Scope: 9 crystals of two elements. Quantities: Fermi velocity, electron–phonon coupling constant, transverse speed of sound and longitudinal speed of sound. All were calculated with r2SCAN in the unnamed code.

```
crystal,mean Fermi velocity (×10⁵ m/s),electron–phonon coupling λ,transverse speed of sound (km/s),longitudinal speed of sound (km/s)
CaPd (CsCl type),7.1,0.138,1.96,3.99
NiMo3 (Cu3Au type),5.5,0.599,2.77,5.96
TaMo2 (I4/mmm),8.1,0.189,3.02,5.67
SnSb (rock salt),14.5,0.625,2.12,3.79
ScRu (CsCl type),5.9,0.367,2.76,5.52
Co2P (antifluorite),5.7,0.164,4.05,7.39
YAu (CsCl type),6.9,0.566,1.78,3.66
AlAg (NiAs type),8.6,0.450,2.21,4.64
TaW (Cmmm),6.5,0.448,1.98,4.40
```

The transverse speed of sound ranges from 1.78 km/s for YAu to 4.05 km/s for Co2P. The trend is positive. Crystals whose transverse speed of sound is higher usually show a higher longitudinal speed of sound. The trend fails for TaMo2 and NiMo3. Of the two, TaMo2 has the higher transverse speed of sound, at 3.02 km/s against 2.77 km/s. Yet its longitudinal speed of sound of 5.67 km/s is lower than the 5.96 km/s of NiMo3.